### Density of states near the Fermi level, change in volume per atom and distance to the site's neighbours in point defects in crystals that contain nitrogen, calculated values

The table holds 6 point defects in crystals that contain nitrogen. It lists their density of states near the Fermi level, change in volume per atom and distance to the site's neighbours. The unnamed code was used to compute these with r2SCAN.

| crystal | crystal structure | defect | DOS within 0.4 eV of the Fermi level (states/eV per atom) | change in volume (%) | mean distance to neighbours (Å) |
|---|---|---|---|---|---|
| WMo3N4 | Cm | Zr-doped, cell of 32 atoms | 0.4 | 1.2 | 2.243 |
| TaNbN2 | P-6m2 | Hf-doped, cell of 36 atoms | 0.2 | 0.5 | 2.242 |
| Nb4WCN4 | P3m1 | F-doped, cell of 40 atoms | 0.2 | 0.3 | 2.303 |
| NbN | WC type | C-doped, −0.5% biaxial strain in the (0001) plane, cell of 54 atoms | 0.1 | 0.0 | 2.226 |
| TaNb5N6 | Cm | Mo-doped, cell of 36 atoms | 0.2 | -0.3 | 2.189 |
| Ti2N | I4_1/amd | 25% V | 0.5 | -3.8 | 1.997 |

Crystals with a larger change in volume per atom mostly have a larger distance to the site's neighbours as well. This is a tendency, not a strict rule. Zr-doped WMo3N4 and F-doped Nb4WCN4 go against this tendency. Zr-doped WMo3N4 has the larger change in volume per atom, 1.2 % against 0.3 %. Yet its distance to the site's neighbours is smaller, 2.243 Å against 2.303 Å. The distance to the site's neighbours ranges from 1.997 Å to 2.303 Å. The low end is Ti2N with 25% V. The high end is F-doped Nb4WCN4.